Films with (11-20) faces that contain antimony compared by surface energy, ionisation energy and electron affinity

For 12 films with (11-20) faces that contain antimony, the surface energy, ionisation energy and electron affinity below were calculated with PBE in the unnamed code.

| crystal | crystal structure | film | surface energy (J/m²) | ionisation energy (eV) | electron affinity (eV) |
|---|---|---|---|---|---|
| KSbO3(11-20) | R-3 | 8.2 Å | 0.6 | 6.21 | 4.0 |
| Al4BiSbAs2(11-20) | R3m | 4.3 Å | 0.4 | 5.21 | 3.6 |
| Ga3SbAs2(11-20) | P3m1 | 6.3 Å | 0.5 | 4.87 | 4.6 |
| Na6BiSb(11-20) | P-6m2 | 10.9 Å | 0.3 | 3.41 | 3.1 |
| Ga2SbP(11-20) | R3m | 6.2 Å | 0.5 | 4.91 | 4.7 |
| Ga2BiSb(11-20) | R3m | 11.2 Å | 0.4 | 4.24 | 4.1 |
| Li2TaSbO6(11-20) | R-3 | 7.8 Å | 1.3 | 7.16 | 5.0 |
| CaSb2O6(11-20) | P-31m | 10.6 Å | 1.2 | 7.16 | 5.3 |
| AlInSbAs(11-20) | P3m1 | 6.5 Å | 0.5 | 5.08 | 4.3 |
| ScSb3Te2Se(11-20) | R3m | 8.3 Å | −0.1 | 4.23 | 4.2 |
| Al2Ga3Sb5(11-20) | R3m | 6.6 Å | 0.5 | 4.71 | 4.6 |
| AlIn4Sb3N2(11-20) | R3m | 4.1 Å | 0.1 | 4.97 | 3.9 |

Crystals with a higher surface energy mostly have a larger electron affinity. Al4BiSbAs2(11-20) and ScSb3Te2Se(11-20) go against it. Although the surface energy of Al4BiSbAs2(11-20) (0.4 J/m²) is higher than that of ScSb3Te2Se(11-20) (−0.1 J/m²), its electron affinity (3.6 eV) is smaller than the 4.2 eV of ScSb3Te2Se(11-20). The electron affinity ranges from 3.1 eV for Na6BiSb(11-20) to 5.3 eV for CaSb2O6(11-20).